Density of states near the Fermi level and maximum atomic spin moment computed for crystals that contain aluminium

For this table I ran GPAW with LDA on 12 crystals that contain aluminium and took their density of states near the Fermi level and maximum atomic spin moment from the output. The crystal structures I started from were relaxed with PBE.

```
crystal              DOS within 0.2 eV of the Fermi level (states/eV per atom)  max. spin moment of an atom (μB)
AlCo2Ir (P4/mmm)                                                           1.1                               0.9
AlCo2Ag2Bi (P3m1)                                                          1.2                               1.3
Zr2MnAl (Heusler)                                                          0.5                               0.0
Al4CoRhIr2 (P4/mmm)                                                        0.3                               0.3
Lu2Al3Fe (R-3m)                                                            0.8                               1.7
MnAl (P4/mmm)                                                              0.6                               2.2
TiAl4Mo (F222)                                                             1.1                               0.2
Al2CoPt (P4/mmm)                                                           0.5                               0.6
Zr2TiAl (Heusler)                                                          1.5                               0.5
AlFe (CsCl type)                                                           1.1                               0.7
La2Al3Fe (R-3m)                                                            1.0                               2.2
Y2Al3Fe (R-3m)                                                             0.9                               1.9
```

If I take only the 4 crystals that contain iron, the maximum atomic spin moment averages 1.6 μB. The others average 0.8 μB. As far as I can tell, knowing the density of states near the Fermi level of a crystal in this set tells you little about its maximum atomic spin moment.